We begin with a table of 20 silicon vacancies and their outward shift of the neighbours, maximum shift of a host atom and defect formation energy. The values come from calculations with PET-OMAD-S, carried out in UPET 0.3.1.

| crystal | crystal structure | defect | mean outward shift of neighbours (Å) | max. shift of a host atom (Å) | defect formation energy (eV) |
|---|---|---|---|---|---|
| CaSi2 | CdI2 type | Si vacancy, cell of 26 atoms | -0.48 | 0.50 | -0.050 |
| ZrTiSi4 | Amm2 | Si vacancy (site 2 of 4), cell of 29 atoms | -0.02 | 0.20 | 1.152 |
| SiGe2Sn | Pmm2 | Si vacancy, cell of 31 atoms | -0.40 | 0.55 | 1.381 |
| NbW2Si6 | C222 | Si vacancy (next to 3 Nb, 5 Si and 2 W), cell of 35 atoms | -0.03 | 0.13 | 1.507 |
| W3MoSi6Ge2 | Pm | Si vacancy (next to 4 Ge, 1 Mo, 1 Si and 4 W), cell of 23 atoms | -0.02 | 0.20 | 1.864 |
| NbReSi | P-62m | Si vacancy (6-fold site), cell of 26 atoms | -0.10 | 0.12 | 1.921 |
| LaIrSi3 | I4mm | Si vacancy (5-fold site), cell of 44 atoms | 0.18 | 0.22 | 1.995 |
| TiCoNiSi6 | P3m1 | Si vacancy (next to 3 Co, 1 Ni and 6 Si), cell of 35 atoms | -0.01 | 0.07 | 2.243 |
| W2MoSi6 | Fmmm | Si vacancy (next to 3 Mo, 5 Si and 2 W), cell of 26 atoms | 0.01 | 0.13 | 2.292 |
| Si2Ge | Cm | Si vacancy (site 3 of 8), cell of 23 atoms | -0.22 | 0.71 | 2.496 |
| Si4Ge3 | Cm | Si vacancy (site 2 of 8), cell of 27 atoms | -0.33 | 0.70 | 2.516 |
| W4Si7Ge | Amm2 | Si vacancy (site 5 of 5), cell of 23 atoms | -0.03 | 0.16 | 2.575 |
| TaPt4MoSi6 | Pm | Si vacancy (site 1 of 6), cell of 23 atoms | -0.04 | 0.14 | 2.725 |
| Si4Ge2SnC3 | P3m1 | Si vacancy (site 3 of 4), cell of 29 atoms | 0.68 | 0.83 | 2.985 |
| Si3Ge | Pmm2 | Si vacancy (site 3 of 3), +1% biaxial strain in the (100) plane, cell of 31 atoms | -0.28 | 0.47 | 3.078 |
| Ti2NiPtSi2 | Pmn2_1 | Si vacancy (next to 3 Ni, 1 Pt and 5 Ti), cell of 23 atoms | -0.06 | 0.19 | 3.532 |
| WSiC2 | P3m1 | Si vacancy, cell of 35 atoms | 0.17 | 0.23 | 3.991 |
| NbSiC2 | P6_3mc | Si vacancy, cell of 31 atoms | 0.22 | 0.24 | 4.638 |
| Si8GeC7 | Pm | Si vacancy (site 4 of 8), cell of 31 atoms | 0.28 | 0.47 | 5.846 |
| Si2GeN4 | Imma | Si vacancy (4-fold site), cell of 27 atoms | 0.30 | 0.45 | 10.021 |

Knowing the maximum shift of a host atom of a crystal here tells us little about its defect formation energy. The maximum shift of a host atom ranges from 0.07 Å for the Si vacancy in TiCoNiSi6 to 0.83 Å for the Si vacancy in Si4Ge2SnC3. Among the crystals, 9 contain germanium. Their mean maximum shift of a host atom is 0.50 Å, against 0.20 Å for the other crystals.

The defect energies are for neutral defects, with atoms taken from or returned to the pure elements.